Poisson's ratio, mean nearest-neighbour distance and Young's modulus of crystals of four elements

Here are 20 crystals of four elements with their Poisson's ratio, mean nearest-neighbour distance and Young's modulus. The values come from r2SCAN calculations run in GPAW.

| crystal | structure | Poisson's ratio | mean nearest-neighbour distance (Å) | Young's modulus (GPa) |
|---|---|---|---|---|
| ZnCdHgS3 | P3m1 | 0.36 | 2.44 | 52.3 |
| NaGa2TlTe4 | I422 | 0.26 | 2.84 | 35.8 |
| AlGa2SbP2 | P3m1 | 0.25 | 2.42 | 113.9 |
| Zn2Cd2SeS3 | P3m1 | 0.34 | 2.42 | 60.9 |
| Zn2AlAgS4 | I-42m | 0.33 | 2.31 | 76.1 |
| ZnSiAsP | I2_12_12_1 | 0.24 | 2.32 | 134.7 |
| LiLaCdSb2 | Pmmm | 0.29 | 3.03 | 62.9 |
| AlCdAsSe | R3m | 0.31 | 2.48 | 74.0 |
| Be2SiGeAs4 | I-4 | 0.20 | 2.29 | 145.7 |
| Cs2Li2Br3Cl | P4mm | 0.32 | 2.77 | 18.8 |
| Zn3HgSeS3 | P3m1 | 0.33 | 2.38 | 71.2 |
| Ga3InAsP3 | P3m1 | 0.26 | 2.41 | 115.6 |
| Al3GaSb2As2 | Pm | 0.26 | 2.52 | 94.2 |
| LiAlCd2Te4 | I-42m | 0.32 | 2.70 | 38.2 |
| SrScGeH | P-6m2 | 0.26 | 2.47 | 78.6 |
| Cd2Ge2AsP3 | C2 | 0.28 | 2.41 | 94.7 |
| Ga3CuAs2Se2 | P-4m2 | 0.28 | 2.43 | 96.8 |
| Cs8TeSeS2 | C2/m | 0.34 | 3.58 | 12.9 |
| SrLi2GeS4 | I-42m | 0.26 | 2.39 | 64.0 |
| AlGaInP3 | P3m1 | 0.27 | 2.39 | 114.5 |

Of all the crystals here, Be2SiGeAs4 has the lowest Poisson's ratio, 0.20, and ZnCdHgS3 the highest, 0.36. Young's modulus and Poisson's ratio tend to move in opposite directions here. The crystals with a higher Young's modulus mostly show a lower Poisson's ratio. Zn2AlAgS4 and NaGa2TlTe4 go against this. Zn2AlAgS4 has the higher Young's modulus of the two (76.1 GPa against 35.8 GPa), yet its Poisson's ratio is higher: 0.33 against 0.26. Splitting the table: 6 crystals contain sulfur, and their mean Poisson's ratio is 0.33, against 0.27 for the remaining ones.